The table lists 16 crystals of space group P4/mmm with their density and volume per atom, calculated with PBE in the unnamed plane-wave code.

```
crystal  density (g/cm³)  volume per atom (Å³)
Tl2F                 5.4                  43.9
Nb3C5                6.2                  11.4
La2S                 4.3                  40.1
Al2H                 2.1                  14.2
Ta3RhN4             13.0                  11.2
B3As5                2.8                  30.6
InHgSe               6.4                  34.0
Ru4Sn                8.5                  20.3
Be3Te                4.6                  13.8
Mo5Si                9.2                  15.2
GaAl3N4              4.9                   8.8
YBe                  4.1                  20.0
SnH                  5.4                  18.5
SnS4                 3.6                  22.7
SrOs                10.7                  21.6
W2Se                11.3                  21.9
```

Of all entries, the density is highest for Ta3RhN4, at 13.0 g/cm³, and lowest for Al2H, at 2.1 g/cm³. Sorting by the density gives no clear ordering of the volume per atom. Densities were obtained as the mean atomic mass over the volume per atom. Masses are in u and volumes in Å³, so the ratio was multiplied by 1.6605 to give g/cm³.